The Fermi velocity and density of states at the Fermi level of crystals of two elements, as calculated

All values in the table come from LDA calculations in FLEUR, and they cover the Fermi velocity and density of states at the Fermi level of 14 crystals of two elements. For the geometries, I used structures relaxed with PBEsol.

```
crystal,structure,mean Fermi velocity (×10⁵ m/s),DOS at the Fermi level (states/eV per atom)
AlP,rock salt,6.5,0.4
TaSi2,P6/mmm,8.8,0.4
TiGe,P4/nmm,4.4,0.6
NiSi,Pmmn,5.8,0.3
Ag2Au,CdI2 type,13.0,0.3
BaPb,Cmcm,3.9,0.4
Ti3Ag,Cu3Au type,1.6,2.2
GeSn,I-4m2,12.6,0.4
Cu2Au,CdI2 type,10.4,0.3
TiNi,P4/nmm,2.1,1.1
TaSi2,fluorite,5.4,0.8
MoN,WC type,6.5,0.5
AlP,NiAs type,5.7,0.2
AuPd2,CdI2 type,2.9,1.5
```

The highest density of states at the Fermi level belongs to Ti3Ag (2.2 states/eV per atom), while AlP (NiAs type) has the lowest (0.2 states/eV per atom). Broadly speaking, a crystal with a higher Fermi velocity has a lower density of states at the Fermi level, but the pattern is not strict.

GeSn and AlP (NiAs type) go the other way. The Fermi velocity is 12.6 ×10⁵ m/s for GeSn and 5.7 ×10⁵ m/s for AlP (NiAs type), so higher for GeSn, but the density of states at the Fermi level of GeSn is higher, 0.4 states/eV per atom against 0.2 states/eV per atom. Averaged over the 3 crystals that contain titanium, the density of states at the Fermi level comes to 1.3 states/eV per atom. For the rest it is 0.5 states/eV per atom.